Minimum direct gap, electron affinity and ionisation energy in a set of films with (0001) faces

The minimum direct gap, electron affinity and ionisation energy shown for the following 6 films with (0001) faces were obtained by calculation, with PBE as the method and VASP as the code. The structures used here come from an earlier relaxation with r2SCAN.

| crystal | crystal structure | film | minimum direct gap (eV) | electron affinity (eV) | ionisation energy (eV) |
|---|---|---|---|---|---|
| SiO2(0001) | P3_221 | 10.9 Å | 3.922 | 4.459 | 8.3 |
| Si2Ge2F(0001) | – | 13 Å, H-capped, F at the surface | 0.585 | 6.632 | 7.2 |
| Sc2O3(0001) | P-3m1 | 16.7 Å | 3.960 | 3.182 | 6.9 |
| Si2Ge2Cl(0001) | – | 13 Å, H-capped, Cl at the surface | 0.635 | 5.347 | 5.9 |
| Si2Ge2Br(0001) | – | 13 Å, H-capped, Br at the surface | 0.605 | 4.897 | 5.4 |
| Si2Ge2H(0001) | – | 13 Å, H-capped, H at the surface | 0.787 | 3.635 | 4.3 |

The ionisation energy ranges from 4.3 eV for Si2Ge2H(0001) to 8.3 eV for SiO2(0001). The electron affinity does not follow the ionisation energy in any clear way across this set.